Mean nearest-neighbour distance and surface energy of selected films with (0001) faces

For 7 films with (0001) faces we give the mean nearest-neighbour distance and surface energy. All values were computed with PET-OMAD-S using UPET 0.3.1.

| crystal | crystal structure | film | mean nearest-neighbour distance (Å) | surface energy (J/m²) |
|---|---|---|---|---|
| Pb(0001) | hcp | 5.8 Å | 3.291 | 0.24 |
| HfCu2P2(0001) | P-3m1 | 6.1 Å | 2.287 | 0.82 |
| GaAs(0001) | R-3m | 13.3 Å | 2.459 | 0.94 |
| Ti3Ag(0001) | P6_3/mmc | 9.6 Å | 2.797 | 1.78 |
| MoSi2(0001) | P6_222 | 10.9 Å | 2.501 | 1.89 |
| Rh3Mo(0001) | P6_3/mmc | 6.6 Å | 2.599 | 2.44 |
| Mn(0001) | hcp | 16.1 Å | 2.388 | 3.11 |

The extremes of surface energy are Mn(0001) with 3.11 J/m² and Pb(0001) with 0.24 J/m². The mean nearest-neighbour distance and the surface energy appear unrelated for these crystals.